**The band gap, electron affinity and ionisation energy of films with (100) faces that contain carbon from calculation**

For each of 8 films with (100) faces that contain carbon, the table gives the band gap, electron affinity and ionisation energy as calculated with HSE06@PBE in GPAW. Before these calculations, I relaxed the crystal structures with PBEsol.

| crystal | crystal structure | film | band gap (eV) | electron affinity (eV) | ionisation energy (eV) |
|---|---|---|---|---|---|
| Sr2CN2Cl2(100) | C2/m | 9.5 Å | 4.458 | 1.0 | 5.47 |
| CsCNO(100) | Pnma | 11.7 Å | 5.662 | 1.1 | 6.79 |
| RbC2N3(100) | Pbcm | 8.6 Å | 5.661 | 1.4 | 7.02 |
| Sr2Li2TeC(100) | Pmn2_1 | 8.2 Å | 0.649 | 2.1 | 2.78 |
| Si2CN4(100) | Aea2 | 11.0 Å | 5.141 | 2.3 | 7.46 |
| Si5Ge2C3(100) | C2 | 15.3 Å | 0.875 | 4.1 | 4.94 |
| Si3GeC2(100) | C2 | 9.9 Å | 1.066 | 4.5 | 5.53 |
| Nb2SeCO2(100) | P2_1 | 16.3 Å | 1.308 | 5.4 | 6.71 |

Crystals with a higher ionisation energy mostly have a larger band gap as well. The tendency does not hold for Si2CN4(100) and CsCNO(100). With 7.46 eV against 6.79 eV, Si2CN4(100) has the higher ionisation energy, but its band gap, 5.141 eV, is smaller than that of CsCNO(100), 5.662 eV. A pair with almost equal ionisation energy is CsCNO(100) and Nb2SeCO2(100), at 6.79 eV and 6.71 eV. Their band gap differs clearly, at 5.662 eV and 1.308 eV.